For 7 films with (001) faces, the ionisation energy, band gap and electron affinity were calculated with HSE06 using VASP, and the results are collected in the table below. Note on method: the structures were relaxed with r2SCAN ahead of, and independently of, the calculations reported here.

| crystal | crystal structure | film | ionisation energy (eV) | band gap (eV) | electron affinity (eV) |
|---|---|---|---|---|---|
| NaSb(001) | P2_1/c | 16.4 Å | 3.82 | 1.3 | 2.512 |
| CaC2(001) | I4/mmm | 6.3 Å | 6.83 | 3.6 | 3.255 |
| CdSb(001) | Pbca | 8.5 Å | 4.94 | 1.4 | 3.586 |
| InAs(001) | Pa-3 | 11.1 Å | 5.11 | 0.9 | 4.240 |
| RhPSe(001) | P2_13 | 11.6 Å | 5.46 | 0.7 | 4.774 |
| GeO2(001) | P4_12_12 | 10.8 Å | 9.18 | 3.9 | 5.236 |
| PbO2(001) | rutile | 3.4 Å | 9.10 | 2.5 | 6.548 |

Taken as a whole, the table suggests that a higher ionisation energy usually accompanies a larger electron affinity. InAs(001) and CaC2(001) illustrate an exception: the electron affinity of InAs(001) (4.240 eV) is larger than that of CaC2(001) (3.255 eV), but the ionisation energy of InAs(001) (5.11 eV) is lower than that of CaC2(001) (6.83 eV). The electron affinity ranges from 2.512 eV for NaSb(001) up to 6.548 eV for PbO2(001).